The table lists the calculated birefringence and band gap of 12 crystals that contain magnesium, obtained at the LDA level with VASP 6.6.1. The calculations started from structures that had already been relaxed with r2SCAN.

| crystal | structure | birefringence, extraordinary less ordinary index | band gap (eV) |
|---|---|---|---|
| MgHfO3 | R-3 | -0.1513 | 4.91 |
| MgH2 | rutile | 0.0090 | 3.39 |
| MgS | NiAs type | 0.0078 | 3.22 |
| Mg6SeS5 | P-62m | 0.0065 | 3.02 |
| MgSnO3 | R-3 | -0.0927 | 2.79 |
| CaMgSn2O6 | R3 | -0.1057 | 2.74 |
| Mg6Se5S | P-62m | 0.0025 | 2.32 |
| MgH2 | Pa-3 | 0.0000 | 2.26 |
| Mg2AlAgS4 | I-42m | -0.0709 | 2.20 |
| MgSe | NiAs type | 0.0019 | 2.19 |
| CaMgAlAgS4 | I-4 | -0.1040 | 2.01 |
| Mg2TaAlO6 | Fm-3m | 0.0000 | 1.56 |

The birefringence ranged from -0.1513 for MgHfO3 to 0.0090 for MgH2 (rutile). In this table, the birefringence and the band gap showed no clear relation to each other. For the 4 crystals that contain oxygen, the average birefringence was -0.0874. The remaining crystals averaged -0.0184.